Table of maximum atomic spin moment and formation energy for crystals that contain tellurium

Below are 10 crystals that contain tellurium with their maximum atomic spin moment and formation energy. All values were calculated with PBE using GPAW 26.7.0.

```
crystal                     max. spin moment of an atom (μB)  formation energy (eV/atom)
FeNi2TeO6 (R3)                                         3.778                     −0.8398
Zr2InMo2Te8 (Imm2)                                     0.135                     −0.4910
LaFeTe3 (cubic perovskite)                             2.344                     −0.4399
Mn2Cd4Te3Se3 (Pm)                                      4.211                     −0.4141
TiTe (rock salt)                                       0.945                     −0.3399
Cr4AlCuTe8 (F-43m)                                     2.837                     −0.2453
CoCu2SnTe4 (C2)                                        1.792                     −0.0799
MnCoTe2 (P-3m1)                                        3.544                     −0.0350
MnFeTe2 (P-3m1)                                        3.528                     −0.0156
Mn2FeTe3 (R32)                                         3.502                      0.0127
```

Mn2FeTe3 comes out on top for formation energy with 0.0127 eV/atom, while FeNi2TeO6 sits at the bottom with −0.8398 eV/atom. Sorting by maximum atomic spin moment doesn't bring the formation energy into any clear order here. For the 4 crystals that contain manganese, the mean formation energy comes to −0.1130 eV/atom. The remaining crystals average −0.4060 eV/atom.